What follows is a table of refractive index at 589 nm with excitons, exciton binding energy and energy of the first bright exciton for 6 crystals that contain fluorine, computed with HSE06+BSE in VASP 6.6.1. All calculations start from structures already relaxed with HSE06+D3. The column for mean atomic mass doesn't depend on the calculations at all, only on the formula.

| crystal | refractive index at 589 nm, with excitons | mean atomic mass (u) | binding energy of the lowest direct exciton (eV) | first bright exciton (eV) |
|---|---|---|---|---|
| GeH3F (P2_1/c) | 1.7 | 19 | 1.974 | 5.401 |
| AsPN2F4 (Cm) | 1.7 | 26 | 2.175 | 4.421 |
| PNF2 (Cmc2_1) | 1.6 | 21 | 2.337 | 5.386 |
| GeF4 (C2/c) | 1.4 | 30 | 3.938 | 5.085 |
| SiH3F (P2_1/c) | 1.6 | 10 | 2.470 | 5.282 |
| AsNF2 (Cmc2_1) | 1.8 | 32 | 1.763 | 4.229 |

Crystals with a higher energy of the first bright exciton mostly have a lower mean atomic mass, though not in every case. An exception shows up with GeH3F, whose energy of the first bright exciton of 5.401 eV is higher than that of SiH3F (5.282 eV). Its mean atomic mass, 19 u, is nonetheless higher than the 10 u of SiH3F. Mean energy of the first bright exciton: 4.679 eV for the 3 crystals that contain nitrogen, 5.256 eV for all the others. The highest energy of the first bright exciton in the table belongs to GeH3F at 5.401 eV, and the lowest to AsNF2 at 4.229 eV.